# Notes on mean nearest-neighbour distance and density of crystals that contain indium

I used SevenNet with SevenNet-0 to calculate the mean nearest-neighbour distance and density of the 12 crystals that contain indium in this table. Mean atomic mass is taken from the formula and is not an output of the runs. Calculations of this kind leave open whether all these crystals can be made. Some of them exist only on paper.

```
crystal	mean nearest-neighbour distance (Å)	mean atomic mass (u)	density (g/cm³)
Ga3InN4 (Cm)	1.9905	47.50	6.2
GaInN2 (R3m)	2.0175	53.14	6.4
AlIn3O6 (R3)	2.0207	46.74	6.5
Zn2In2O5 (P6_3/mmc)	2.0418	48.93	6.0
AlIn3C2O2 (P3m1)	2.1104	53.43	5.6
YScAl2In4N8 (Fmm2)	2.2078	47.45	6.5
Y7InO12 (Pm)	2.2473	46.46	5.5
InBiO3 (R32)	2.2504	74.36	8.2
Ga2InSb2As (P3m1)	2.6166	95.45	5.3
In3BiAsP (Pm)	2.6731	109.89	5.7
LiInTe2 (R3m)	2.7380	94.24	4.7
In2Pt (antifluorite)	2.8089	141.57	10.3
```

In2Pt has the largest mean nearest-neighbour distance in the table, 2.8089 Å, and Ga3InN4 has the smallest mean nearest-neighbour distance, 1.9905 Å. On the whole, the mean atomic mass is higher where the mean nearest-neighbour distance is larger. I note Y7InO12 against GaInN2 as an exception: the mean nearest-neighbour distance is 2.2473 Å vs. 2.0175 Å, so the mean nearest-neighbour distance of Y7InO12 is larger, while its mean atomic mass, 46.46 u, is lower than the 53.14 u I get for GaInN2.